Table of distance to the site's neighbours and change in volume per atom for point defects in crystals that contain phosphorus

All values of distance to the site's neighbours and change in volume per atom in this table come from CHGNet 0.3.0 calculations performed with the chgnet package on 16 point defects in crystals that contain phosphorus.

| crystal | crystal structure | defect | mean distance to neighbours (Å) | change in volume (%) |
|---|---|---|---|---|
| Mo2As3P | Cm | 16.7% Si | 2.715 | -1.45 |
| MoP | WC type | 25% S | 2.466 | -0.98 |
| In5As2P3 | Cm | 25% Si | 2.546 | -0.96 |
| AlGaInP3 | P3m1 | Si-doped, cell of 24 atoms | 2.301 | -0.80 |
| Al2Ga2As3P | Pm | 16.7% Si | 2.443 | 0.14 |
| K2Pb2SbP | P3m1 | Si-doped, cell of 24 atoms | 2.720 | 0.15 |
| AlIn3P3N | Amm2 | 16.7% Ge | 2.373 | 0.28 |
| Nb2AsP | Imm2 | 11.1% Si | 2.605 | 0.32 |
| Ga2AsP | Cm | 25% S | 2.466 | 0.46 |
| Fe2P | P-62m | 8.33% Ni | 2.692 | 0.48 |
| TaWMo2P4 | Pmm2 | 6.25% As, −0.8% biaxial strain in the (001) plane | 2.532 | 0.67 |
| SrRuP2O8 | C2/m | As-doped, cell of 36 atoms | 1.730 | 0.94 |
| Al4SbAsP2 | Pm | 12.5% Si | 2.494 | 1.06 |
| BP | wurtzite | Sn-doped, cell of 36 atoms | 2.260 | 2.81 |
| Ta2VWP4 | P3m1 | 25% Se | 2.727 | 4.15 |
| Ga3As2P | P3m1 | 25% Bi, +0.5% biaxial strain in the (0001) plane | 2.805 | 5.41 |

For these entries, knowing the distance to the site's neighbours does not allow the change in volume per atom to be judged in any clear way. A similar distance to the site's neighbours does not guarantee a similar change in volume per atom: Mo2As3P with 16.7% Si and Ta2VWP4 with 25% Se have 2.715 Å and 2.727 Å, respectively, but -1.45 % and 4.15 %.